# Computed density of states near the Fermi level and Fermi velocity for elemental crystals

Here we summarize vdW-DF-cx calculations in SIESTA of the density of states near the Fermi level and Fermi velocity for 15 elemental crystals.

```
crystal,DOS within 0.2 eV of the Fermi level (states/eV per atom),mean Fermi velocity (×10⁵ m/s)
Ta (fcc),1.19,5.8
Cu (bcc),0.30,11.1
Ni (fcc),1.70,2.8
Rh (P6_3/mmc),1.50,4.1
Ag (P6_3/mmc),0.27,13.9
Nb (fcc),1.50,5.2
Sn (I4_1/amd),0.48,12.8
Sb (Pm-3m),0.48,16.0
Ru (hcp),0.81,6.5
Zn (hcp),0.16,14.7
Te (Pm-3m),0.57,15.7
Ti (bcc),2.20,3.1
Ta (bcc),1.31,6.2
Os (hcp),0.60,8.0
Ti (hcp),1.10,2.7
```

In general, crystals with a higher density of states near the Fermi level have a lower Fermi velocity, although the relation is only approximate. Compare Nb and Ti (hcp). The density of states near the Fermi level is higher for Nb (1.50 states/eV per atom against 1.10 states/eV per atom), but the Fermi velocity of Nb is higher (5.2 ×10⁵ m/s against 2.7 ×10⁵ m/s), contrary to the trend. A second exception is Te against Cu: Te has the higher density of states near the Fermi level (0.57 states/eV per atom against 0.30 states/eV per atom), yet its Fermi velocity of 15.7 ×10⁵ m/s is higher than the 11.1 ×10⁵ m/s of Cu.